**Calculated density of states near the Fermi level and substitution energy of oxygen-doped crystals that contain nitrogen**

The table below lists the density of states near the Fermi level and substitution energy of 10 oxygen-doped crystals that contain nitrogen, calculated with r2SCAN in VASP.

| crystal | crystal structure | defect | DOS within 0.4 eV of the Fermi level (states/eV per atom) | substitution energy (eV) |
|---|---|---|---|---|
| V3GeN | Cmcm | O-doped, cell of 30 atoms | 0.7 | -0.83 |
| ZrMoN2 | P-6m2 | O-doped, cell of 36 atoms | 0.5 | -1.08 |
| W3MoN4 | P-6m2 | O-doped, cell of 24 atoms | 0.5 | -0.35 |
| ZrHfN | Pmn2_1 | O-doped, cell of 24 atoms | 0.4 | -1.66 |
| HfMoCN | P3m1 | O-doped, cell of 36 atoms | 0.4 | -1.84 |
| Zr2NbCN2 | Imm2 | O-doped, cell of 30 atoms | 0.3 | -1.57 |
| Mn3N2 | I4/mmm | O-doped, cell of 40 atoms | 0.3 | -1.99 |
| Hf3CN2 | P2/m | O-doped, cell of 24 atoms | 0.3 | -1.01 |
| ScTaN2 | P6_3/mmc | O-doped, cell of 32 atoms | 0.2 | -0.78 |
| TaN | NiAs type | O-doped, cell of 36 atoms | 0.1 | -0.56 |

At 0.7 states/eV per atom, O-doped V3GeN has the highest density of states near the Fermi level in the table, and O-doped TaN, at 0.1 states/eV per atom, has the lowest. The substitution energy and the density of states near the Fermi level of these crystals show no evident connection. All defects considered are neutral. Their energies are given for atoms exchanged with the pure elements.